### Calculated density and lattice parameter a of crystals of space group P-6m2

For 6 crystals of space group P-6m2, the density and lattice parameter a were calculated with revPBE, using Quantum ESPRESSO 7.5, and are given below. The mean atomic mass was taken from the formula and was not calculated.

```
crystal	density (g/cm³)	mean atomic mass (u)	a (Å)
CoRu2Mo	10.71	89	2.735
Co2Ru4WMo	11.95	100	2.742
CoRu2W	13.19	111	2.749
Co2PI	7.01	69	3.407
Fe2PI	6.10	67	3.633
SiGe	3.76	50	3.960
```

The calculated lattice parameter a was largest for SiGe (3.960 Å) and smallest for CoRu2Mo (2.735 Å). Where the lattice parameter a was larger, the mean atomic mass was usually lower. The tendency did not hold for CoRu2W and CoRu2Mo. CoRu2W had a lattice parameter a of 2.749 Å and a mean atomic mass of 111 u, while CoRu2Mo had 2.735 Å and 89 u, so the larger lattice parameter a came with the higher mean atomic mass.